The following table presents calculated values of the linear thermal expansion coefficient at 300 K, maximum zone-centre phonon frequency without LO shift and elastic constant C44 for 8 crystals that contain aluminium. The calculations were performed in VASP with PBEsol.

\begin{tabular}{lrrr}
\hline
crystal & linear thermal expansion at 300 K (×10⁻⁶/K) & max. phonon at Γ, no LO shift (cm⁻¹) & C44 (GPa) \\
\hline
AlCuIr2 (P4/mmm) & 8.3 & 325 & 157.58 \\
TiAlCuIr (F-43m) & 10.1 & 306 & 108.85 \\
TiAlRhRu (P4mm) & 7.3 & 399 & 104.57 \\
Al2Cu (CdI2 type) & 17.0 & 347 & 82.44 \\
Ti2AlRu (P4/mmm) & 10.2 & 321 & 76.77 \\
AlPt5P (P4/mmm) & 9.7 & 364 & 76.55 \\
ScAlAg2 (Heusler) & 14.7 & 239 & 59.39 \\
Al3Sb2P (P3m1) & 3.4 & 413 & 28.09 \\
\hline
\end{tabular}

In most cases, a higher maximum zone-centre phonon frequency without LO shift is accompanied by a smaller linear thermal expansion coefficient at 300 K. Al2Cu departs from this tendency: its maximum zone-centre phonon frequency without LO shift is higher than that of TiAlCuIr (347 cm⁻¹ against 306 cm⁻¹), yet its linear thermal expansion coefficient at 300 K is larger (17.0 ×10⁻⁶/K against 10.1 ×10⁻⁶/K). Of the crystals in the table, Al3Sb2P has the highest maximum zone-centre phonon frequency without LO shift (413 cm⁻¹) and ScAlAg2 the lowest (239 cm⁻¹).